Here are 6 crystals of space group Pnma that contain germanium. The columns show lattice parameter c and density. These are calculated values. The method is r2SCAN+rVV10, and the program is the unnamed code. The atomic mass values are not results of the calculations. They follow from the composition in the formula.

```
crystal  c (Å)  mean atomic mass (u)  density (g/cm³)
RuGe     6.438                    87              9.9
NiGe     5.780                    66              8.3
ZnGeO3   4.979                    37              6.7
GeTe     4.288                   100              6.2
GeSe     4.550                    76              5.3
GeS      4.428                    52              4.1
```

A higher density mostly goes with a larger lattice parameter c. The link is not strict. An exception is GeTe compared with GeSe. Its density is higher: 6.2 g/cm³ versus 5.3 g/cm³. Its lattice parameter c is smaller: 4.288 Å versus 4.550 Å. Among these crystals, RuGe has the largest lattice parameter c. GeTe has the smallest one. Here the lattice parameter c goes up and down: GeS 4.428 Å, GeSe 4.550 Å, GeTe 4.288 Å. The only change is one element, going down its group.